Using UPET 0.3.1 with PET-OMat-S, the elastic constant C33, maximum zone-centre phonon frequency without LO shift, longitudinal speed of sound and estimated Vickers hardness of 15 crystals that contain gallium were calculated, and they are listed in the following table.

```
crystal      structure  C33 (GPa)  max. phonon at Γ, no LO shift (cm⁻¹)  longitudinal speed of sound (km/s)  estimated Vickers hardness (GPa)
AlGa4Sb5           I-4         75                                294.49                                 4.1                               4.5
GaInSb2            R3m         76                                192.78                                 3.5                               3.1
Al2GaIn3Sb6       P3m1         80                                301.01                                 3.7                               3.2
Ga7Sb4P3           R3m        113                                338.90                                 4.4                               4.8
AlGa4P5            I-4        123                                419.95                                 6.2                               7.5
Al6GaSb2As5        R3m        124                                363.74                                 5.2                               5.3
AlGa2As3          P3m1        128                                352.25                                 5.0                               6.0
Al2Ga3As4P         R3m        135                                421.95                                 5.3                               6.1
GaAlAs2           P3m1        138                                345.15                                 5.2                               5.9
AlGa6As4P3         R3m        141                                367.86                                 5.3                               6.3
AlGaInP3        P6_3mc        151                                436.16                                 5.8                               6.0
Ga6AsN5           P31m        288                                613.62                                 6.5                              12.8
Al2Ga3InN6          R3        322                                704.45                                 7.5                              15.4
Al2GaBN4           I-4        332                                778.84                                10.0                              22.0
GaAlN2             R3m        395                                692.99                                 8.5                              17.3
```

Crystals with a higher maximum zone-centre phonon frequency without LO shift mostly have a higher longitudinal speed of sound as well. Al2GaIn3Sb6 goes against this tendency: its maximum zone-centre phonon frequency without LO shift is higher than that of AlGa4Sb5 (301.01 cm⁻¹ against 294.49 cm⁻¹), yet its longitudinal speed of sound is lower (3.7 km/s against 4.1 km/s). The maximum zone-centre phonon frequency without LO shift ranges from 192.78 cm⁻¹ for GaInSb2 to 778.84 cm⁻¹ for Al2GaBN4.